The values in the table are not measured but calculated: linear thermal expansion coefficient at 300 K, maximum zone-centre phonon frequency without LO shift and density of states near the Fermi level for 7 crystals of space group P-3m1, obtained with PBEsol in Quantum ESPRESSO 7.5.

| crystal | linear thermal expansion at 300 K (×10⁻⁶/K) | max. phonon at Γ, no LO shift (cm⁻¹) | DOS within 0.2 eV of the Fermi level (states/eV per atom) |
|---|---|---|---|
| WMoC2 | 4.7 | 719 | 0.329 |
| VMoC2 | 6.0 | 694 | 0.717 |
| YSc2N3 | 8.3 | 613 | 0.028 |
| YAl2Si2 | 9.8 | 382 | 0.324 |
| CaAl2Si2 | 11.0 | 380 | 0.146 |
| SrAl2Si2 | 10.7 | 370 | 0.149 |
| SrCd2Sb2 | 14.4 | 140 | 0.028 |

Looking down the linear thermal expansion coefficient at 300 K column, the largest value belongs to SrCd2Sb2 (14.4 ×10⁻⁶/K) and the smallest to WMoC2 (4.7 ×10⁻⁶/K). If we order the crystals by maximum zone-centre phonon frequency without LO shift, the linear thermal expansion coefficient at 300 K mostly falls along the list. Check CaAl2Si2 and SrAl2Si2 for yourself. CaAl2Si2 has the higher maximum zone-centre phonon frequency without LO shift (380 cm⁻¹, against 370 cm⁻¹ for SrAl2Si2), yet its linear thermal expansion coefficient at 300 K (11.0 ×10⁻⁶/K) is larger than that of SrAl2Si2 (10.7 ×10⁻⁶/K).